**Crystals that contain strontium: band gap and volume per atom**

I calculated the band gap and volume per atom of 9 crystals that contain strontium with PBEsol, running the unnamed code, and set out the values in the table below. Unlike the other columns, the mean atomic mass requires no calculation of the kind described here, since it is fixed by the formula.

\begin{tabular}{lrrrr}
\hline
crystal & structure & band gap (eV) & mean atomic mass (u) & volume per atom (Å³) \\
\hline
SrPd5 & P6/mmm & 0.00 & 103.3 & 18.07 \\
Sr3BPO3 & P6\_3/mmc & 2.03 & 44.1 & 18.63 \\
SrNiCuAs2 & I-4m2 & 0.00 & 71.9 & 17.57 \\
Sr2TiSnO6 & I4/m & 3.09 & 43.8 & 12.47 \\
Sr2MnSnO6 & P-3m1 & 1.32 & 44.5 & 13.86 \\
BaSrZrPbO6 & Pmmm & 1.72 & 61.9 & 14.79 \\
SrTaNO2 & Pmm2 & 0.82 & 62.9 & 13.05 \\
SrCu2Ge2 & I4/mmm & 0.00 & 72.0 & 17.98 \\
Ba2SrCaAg4Bi4 & C2/m & 0.00 & 139.1 & 29.44 \\
\hline
\end{tabular}

Looking down the table, I see that the crystals with a higher mean atomic mass mostly show a smaller band gap. I note an exception in BaSrZrPbO6 and Sr2MnSnO6. Although BaSrZrPbO6 has a higher mean atomic mass (61.9 u) than Sr2MnSnO6 (44.5 u), its band gap of 1.72 eV is larger than the 1.32 eV found for Sr2MnSnO6. With a mean atomic mass of 43.8 u, Sr2TiSnO6 is very close to Sr2MnSnO6 at 44.5 u. The band gap, on the other hand, is 3.09 eV for Sr2TiSnO6 and 1.32 eV for Sr2MnSnO6. The mean band gap is 1.80 eV for the 5 crystals that contain oxygen and 0.00 eV for all the others.